### Formation energy and mean nearest-neighbour distance across crystals of space group I4/mmm

For 16 crystals of space group I4/mmm, we calculated the formation energy and mean nearest-neighbour distance. The calculations used MACE-MPA-0 and were carried out in MACE.

```
crystal,formation energy (eV/atom),mean nearest-neighbour distance (Å)
ZnAl2O4,-1.5578,1.7975
Si2Bi2O,-0.2826,2.1469
Sr4ZrHfTi2O12,-3.3505,2.1623
Sm2CuO4,-2.7772,2.1646
Sr4HfTiNb2O12,-3.1585,2.1793
LuNi2Si2,-0.8401,2.4432
Sr2Mg3As2O2,-1.7284,2.4600
Na4Br2O,-1.5575,2.4769
YIr2Si2,-1.0917,2.5506
CsMn2P2,-0.5391,2.5526
Cu2Rh,0.0643,2.5806
NdAu2Si2,-0.6201,2.6300
WGe2,0.0358,2.7012
NbW4,-0.0518,2.7586
AgAs2,0.2572,2.8158
Nb8Sn,-0.0481,2.8463
```

AgAs2 has the highest formation energy in the table. The lowest belongs to Sr4ZrHfTi2O12. There is a clear tendency here. The mean nearest-neighbour distance is usually larger when the formation energy is higher. Compare Si2Bi2O with Sr2Mg3As2O2. The formation energy is −0.2826 eV/atom for Si2Bi2O and −1.7284 eV/atom for Sr2Mg3As2O2. The mean nearest-neighbour distance is 2.1469 Å for Si2Bi2O and 2.4600 Å for Sr2Mg3As2O2. So Si2Bi2O has the higher formation energy but the smaller mean nearest-neighbour distance. The 3 crystals that contain strontium have a mean formation energy of −2.7458 eV/atom. The others average −0.6930 eV/atom. ZnAl2O4 and Na4Br2O have nearly the same formation energy, −1.5578 eV/atom and −1.5575 eV/atom. Their mean nearest-neighbour distance differs clearly, 1.7975 Å against 2.4769 Å.